The maximum zone-centre phonon frequency without LO shift, longitudinal speed of sound, elastic constant C11 and elastic constant C44 shown below for 11 crystals that contain rhodium were calculated with PET-OMat-S, with every run done in UPET.

| crystal | structure | max. phonon at Γ, no LO shift (cm⁻¹) | longitudinal speed of sound (km/s) | C11 (GPa) | C44 (GPa) |
|---|---|---|---|---|---|
| TaAlRhRu | P4mm | 330 | 5.15 | 285.0 | 90.0 |
| Rh4SiAs | R-3m | 356 | 5.44 | 273.3 | 100.1 |
| Co2RhRu | P4/mmm | 212 | 5.53 | 268.2 | 176.5 |
| AlRh2Ir | P4/mmm | 319 | 5.55 | 412.5 | 140.0 |
| TiAl2Rh | R-3m | 337 | 5.58 | 184.5 | 42.3 |
| AlRhRuW | P4mm | 331 | 5.74 | 407.1 | 147.1 |
| Rh7W | Fm-3m | 236 | 5.80 | 390.1 | 175.7 |
| CoRhRu | I4mm | 252 | 6.01 | 427.4 | 188.3 |
| Ti2MnRh | P4/mmm | 357 | 6.20 | 314.3 | 64.3 |
| Al4CoRh2Ru | P4mm | 391 | 6.61 | 311.1 | 112.1 |
| Ti5Al10Rh | P4mm | 358 | 7.10 | 179.4 | 85.5 |

Al4CoRh2Ru has the highest maximum zone-centre phonon frequency without LO shift in the set, at 391 cm⁻¹, while the lowest maximum zone-centre phonon frequency without LO shift belongs to Co2RhRu, at 212 cm⁻¹. Sorting the table by maximum zone-centre phonon frequency without LO shift shows the elastic constant C44 mostly decreasing as the maximum zone-centre phonon frequency without LO shift increases. The trend has exceptions. Al4CoRh2Ru has a higher maximum zone-centre phonon frequency without LO shift than TiAl2Rh (391 cm⁻¹ against 337 cm⁻¹), yet its elastic constant C44, 112.1 GPa, is higher than that of TiAl2Rh, 42.3 GPa. Mean maximum zone-centre phonon frequency without LO shift: 344 cm⁻¹ for the 6 crystals that contain aluminium, 283 cm⁻¹ for all others.